For 8 crystals of space group R-3m that contain oxygen, the band gaps were calculated in GPAW at the LDA level and are listed in the table. All calculations start from structures relaxed with PBEsol. Mean atomic masses come directly from the formulas, not from the calculations.

```
crystal,mean atomic mass (u),band gap (eV)
CoAgO2,49.70,0.00
Rb2CdSe2O6,48.84,3.70
LiScO2,20.97,3.78
NiPtO2,71.44,0.00
HfNbO4,55.90,0.00
K2CdSe2O6,40.41,3.71
RbLaO2,64.09,3.28
Cs2CdSe2O6,57.47,3.66
```

In the series K2CdSe2O6 3.71 eV, Rb2CdSe2O6 3.70 eV, Cs2CdSe2O6 3.66 eV, each step down the group gives a lower band gap. Sorting by band gap roughly reverses the order by mean atomic mass: a larger band gap mostly goes with a lower mean atomic mass. An exception appears with RbLaO2, whose band gap of 3.28 eV exceeds that of CoAgO2 (0.00 eV). Its mean atomic mass, 64.09 u, is nevertheless higher than that of CoAgO2, 49.70 u. The mean band gap is 3.69 eV for the 3 crystals that contain selenium and 1.41 eV for all others.